For 10 crystals of space group Cm that contain nitrogen, bulk modulus, Young's modulus and formation energy were calculated with PET-OMAD-S, using UPET. The results are collected below. Mean atomic masses are taken from the formulas, not from the calculations.

| crystal | mean atomic mass (u) | bulk modulus (GPa) | Young's modulus (GPa) | formation energy (eV/atom) |
|---|---|---|---|---|
| TaW3CN3 | 98.31 | 278 | 161 | -0.17 |
| Ta5WN6 | 97.72 | 308 | 441 | -1.15 |
| Sc2AlGaIn2N6 | 41.69 | 152 | 160 | -0.92 |
| ScAl2GaIn2N6 | 40.19 | 162 | 189 | -0.86 |
| YSc4InN6 | 38.97 | 186 | 310 | -1.65 |
| Al5Ga2InN8 | 31.33 | 184 | 250 | -1.06 |
| AlGa5In2As6N2 | 67.67 | 75 | 99 | -0.25 |
| Al4GaIn2BN8 | 33.13 | 183 | 238 | -0.78 |
| Al2Ga3InN6 | 38.50 | 176 | 238 | -0.77 |
| AlGaPN | 35.42 | 114 | 151 | -0.56 |

Ta5WN6 and AlGa5In2As6N2 mark the two ends of the range in Young's modulus, with 441 GPa and 99 GPa. Bulk modulus and Young's modulus mostly change together, with higher bulk moduli going along with higher Young's moduli. TaW3CN3 and Al4GaIn2BN8 go against this. TaW3CN3 has the higher bulk modulus (278 GPa against 183 GPa), yet its Young's modulus, 161 GPa, is lower than that of Al4GaIn2BN8, 238 GPa. Some of these crystals exist only on paper. Calculations like these cannot tell whether each of them can be made.